### Calculated surface energy and mean nearest-neighbour distance of films that contain tin

The table below lists the surface energy and mean nearest-neighbour distance of 13 films that contain tin, calculated at the CHGNet 0.3.0 level with the chgnet package.

| crystal | crystal structure | film | surface energy (J/m²) | mean nearest-neighbour distance (Å) |
|---|---|---|---|---|
| CaMnSn(100) | P4/nmm | 8.9 Å | 0.6 | 2.875 |
| Fe3Sn(110) | Fm-3m | 6.3 Å | 0.8 | 2.558 |
| SnO2(100) | P4_2/mnm | 9.5 Å | 0.9 | 2.059 |
| SnPbTe2(110) | P4/mmm | 6.4 Å | 0.1 | 3.008 |
| WSn2(0001) | P6_222 | 5.0 Å | -0.1 | 2.695 |
| Cs2SnCl6(100) | Fm-3m | 7.6 Å | 0.1 | 2.743 |
| La2NiSnO6(010) | P2_1/c | 5.8 Å | 0.7 | 2.085 |
| HfSnO4(100) | Cmmm | 13.5 Å | 0.8 | 2.041 |
| Ti2SnC(11-20) | P6_3/mmc | 7.9 Å | 1.4 | 2.283 |
| PtSi2SnC2(010) | Imm2 | 4.8 Å | 1.3 | 1.982 |
| SnPb4Te4Se(100) | Imm2 | 4.6 Å | 0.1 | 2.963 |
| Mn3Sn(0001) | P6_3/mmc | 8.6 Å | 1.1 | 2.676 |
| MnNi2Sn(110) | Heusler | 8.4 Å | 0.7 | 2.507 |

Of all entries, SnPbTe2(110) shows the largest mean nearest-neighbour distance, 3.008 Å, and PtSi2SnC2(010) the smallest, 1.982 Å. Across the table, the mean nearest-neighbour distance generally runs opposite to the surface energy: where the surface energy is higher, the mean nearest-neighbour distance is usually smaller. Not all pairs follow the trend. For Mn3Sn(0001), the surface energy is higher than for La2NiSnO6(010) (1.1 J/m² against 0.7 J/m²), while the mean nearest-neighbour distance of Mn3Sn(0001) (2.676 Å) is larger than that of La2NiSnO6(010) (2.085 Å). A further exception concerns Ti2SnC(11-20) and HfSnO4(100): although Ti2SnC(11-20) has the higher surface energy (1.4 J/m² against 0.8 J/m²), its mean nearest-neighbour distance of 2.283 Å is larger than the 2.041 Å found for HfSnO4(100).